## Calculated density, density of states near the Fermi level and mean nearest-neighbour distance of crystals that contain strontium

In the table below are the density, density of states near the Fermi level and mean nearest-neighbour distance of 9 crystals that contain strontium. These values were not taken from elsewhere but calculated by us with PBEsol in VASP 6.6.1. No calculation stands behind the mean atomic mass, which we obtained from the formula of each crystal. It should be kept in mind that these calculations say nothing about whether every crystal listed can be synthesised, and some are known only from theory.

| crystal | density (g/cm³) | DOS within 0.2 eV of the Fermi level (states/eV per atom) | mean atomic mass (u) | mean nearest-neighbour distance (Å) |
|---|---|---|---|---|
| SrSc2NbO6 (R32) | 4.838 | 0.490 | 36.64 | 2.003 |
| Sr2IrO4 (I4/mmm) | 7.469 | 0.524 | 61.64 | 2.109 |
| SrZrVPbO6 (F-43m) | 7.000 | 0.327 | 53.30 | 2.109 |
| SrNb2C2 (P2/m) | 5.801 | 0.579 | 59.49 | 2.209 |
| Sr2CaN2 (I4/mmm) | 3.729 | 0.672 | 48.67 | 2.440 |
| Ba2SrPt3Sb3 (R32) | 8.649 | 0.573 | 145.87 | 2.906 |
| SrFeSnBi (I4/mmm) | 7.419 | 1.066 | 117.79 | 2.922 |
| Sr3Ca3ZnAu2Hg (Amm2) | 5.779 | 0.576 | 104.30 | 3.141 |
| Sr5AlIn4 (P4/mmm) | 4.866 | 0.558 | 92.44 | 3.436 |

There is a general tendency for the density to be higher where the mean atomic mass is higher, even if not every crystal follows it. Against this trend, Sr5AlIn4 combines a higher mean atomic mass than SrZrVPbO6 (92.44 u versus 53.30 u) with a density that is lower (4.866 g/cm³ versus 7.000 g/cm³).

The lower density of Sr5AlIn4 compared with SrZrVPbO6 comes despite its heavier atoms. The explanation lies in the volume per atom, which is 31.5 Å³ for Sr5AlIn4 and 12.6 Å³ for SrZrVPbO6, and because density is mass over volume per atom, the extra room outweighs the extra mass. Sr3Ca3ZnAu2Hg and Sr2IrO4 form a further exception: Sr3Ca3ZnAu2Hg has the higher mean atomic mass of the two (104.30 u against 61.64 u), yet its density of 5.779 g/cm³ is lower than the 7.469 g/cm³ of Sr2IrO4. That Sr3Ca3ZnAu2Hg is less dense than Sr2IrO4 even though its atoms are heavier follows from the volume per atom, 30.0 Å³ for Sr3Ca3ZnAu2Hg against 13.7 Å³ for Sr2IrO4. With density given by mass over volume per atom, the larger volume of Sr3Ca3ZnAu2Hg settles the comparison.